Calculated mean nearest-neighbour distance and density for crystals of four elements

Below are mean nearest-neighbour distance and density of 18 crystals of four elements. All values were calculated with PBE in VASP 6.6.1. Compared with measurement, PBE usually gives slightly larger volumes and so slightly lower densities.

| crystal | mean nearest-neighbour distance (Å) | density (g/cm³) |
|---|---|---|
| LiMnPO4 (R-3) | 1.67 | 3.058 |
| TiFe2BiO6 (R3) | 2.00 | 6.538 |
| Al5GaAs2N4 (P3m1) | 2.01 | 3.954 |
| Si4Ge4SnC3 (Cm) | 2.03 | 4.532 |
| BaSrTi2O6 (Pm) | 2.06 | 5.357 |
| Mn6Co2CN (P4/mmm) | 2.07 | 6.992 |
| CdSiSbN (P3m1) | 2.09 | 5.271 |
| Mg2Ni3Pd3N2 (P4mm) | 2.12 | 7.369 |
| TaGaGeC (R3m) | 2.16 | 8.029 |
| TiTa4NbC6 (Cm) | 2.21 | 11.698 |
| CaMgHN (I-4m2) | 2.26 | 2.434 |
| Co2CuAuAs2 (P-4m2) | 2.41 | 10.018 |
| Ga5SbAs2P2 (R3m) | 2.45 | 4.770 |
| GaIn5Sb2As4 (Pm) | 2.65 | 5.334 |
| CaLi4CdSi2 (R-3m) | 2.71 | 2.852 |
| K2InAuBr6 (Fm-3m) | 2.99 | 4.275 |
| TlBiTeSe (P4/mmm) | 3.15 | 8.168 |
| Cs4SnPBr3 (P-6m2) | 3.39 | 3.263 |

Mean nearest-neighbour distance spans from 1.67 Å for LiMnPO4 to 3.39 Å for Cs4SnPBr3. Density and mean nearest-neighbour distance are not clearly related here.